For this report I calculated the defect formation energy, maximum shift of a host atom and outward shift of the neighbours of 8 sulfur vacancies with PET-OMat-S, using UPET 0.3.1, and the results are collected in the table.

<table>
<tr><th>crystal</th><th>crystal structure</th><th>defect</th><th>defect formation energy (eV)</th><th>max. shift of a host atom (Å)</th><th>mean outward shift of neighbours (Å)</th></tr>
<tr><td>Be3Cd3SeS5</td><td>P3m1</td><td>S vacancy (site 3 of 5), cell of 35 atoms</td><td>4.09</td><td>1.80</td><td>0.4</td></tr>
<tr><td>CdZnS2</td><td>P3m1</td><td>S vacancy (next to 1 Cd and 3 Zn), cell of 31 atoms</td><td>3.15</td><td>0.95</td><td>−0.1</td></tr>
<tr><td>Cd2HgS3</td><td>P3m1</td><td>S vacancy (next to 4 Cd), −1% biaxial strain in the (0001) plane, cell of 23 atoms</td><td>2.67</td><td>0.75</td><td>−0.2</td></tr>
<tr><td>Zn4SeS3</td><td>P3m1</td><td>S vacancy (site 2 of 3), cell of 31 atoms</td><td>3.63</td><td>0.67</td><td>−0.2</td></tr>
<tr><td>SnS2</td><td>–</td><td>S vacancy, sheet, cell of 35 atoms</td><td>0.98</td><td>0.64</td><td>0.1</td></tr>
<tr><td>Cd3SeS2</td><td>P31m</td><td>S vacancy (site 2 of 2), cell of 35 atoms</td><td>2.48</td><td>0.62</td><td>−0.2</td></tr>
<tr><td>ZnCd6S7</td><td>R3</td><td>S vacancy (site 3 of 3), cell of 27 atoms</td><td>2.69</td><td>0.59</td><td>−0.2</td></tr>
<tr><td>CuPtAsS2</td><td>Cmc2_1</td><td>S vacancy (next to 1 As, 2 Cu and 1 Pt), cell of 29 atoms</td><td>1.62</td><td>0.41</td><td>0.1</td></tr>
</table>

Of all the crystals in the table, the S vacancy in Be3Cd3SeS5 has the highest defect formation energy (4.09 eV) and the S vacancy in SnS2 the lowest (0.98 eV). Crystals with a higher defect formation energy mostly have a larger maximum shift of a host atom as well, though this is a tendency and not a strict rule. An example that breaks the pattern is the S vacancy in ZnCd6S7 compared with the S vacancy in SnS2. Its defect formation energy (2.69 eV) is higher than that of the S vacancy in SnS2 (0.98 eV), and still its maximum shift of a host atom (0.59 Å) is smaller than the 0.64 Å of the S vacancy in SnS2. For the 3 crystals that contain selenium, I got a mean defect formation energy of 3.40 eV, compared with 2.22 eV for all other crystals in the table. For the defects, which are neutral, the energies are calculated with the pure elements as the source and sink of atoms.